Band gaps across crystals of space group I-42m

Take 7 crystals of space group I-42m. Their band gaps were worked out with GLLB-SC in GPAW, and that is what the table shows. The crystal structures were relaxed beforehand with PBE, and these calculations start from those structures. We didn't calculate the mean atomic mass. You can read it off the chemical formula.

| crystal | mean atomic mass (u) | band gap (eV) |
|---|---|---|
| Zr3HfO8 | 48 | 7.28 |
| Zr3SnO8 | 43 | 6.42 |
| VCu3O4 | 38 | 1.60 |
| Zr3GeO8 | 40 | 7.03 |
| TiCu4S4 | 48 | 2.51 |
| In2CdSe4 | 94 | 1.65 |
| Cu2HgI4 | 119 | 1.69 |

Knowing the mean atomic mass of a crystal here doesn't tell you much about its band gap, since the two aren't related in any obvious way. Of all the crystals here, the band gap is largest for Zr3HfO8 (7.28 eV) and smallest for VCu3O4 (1.60 eV).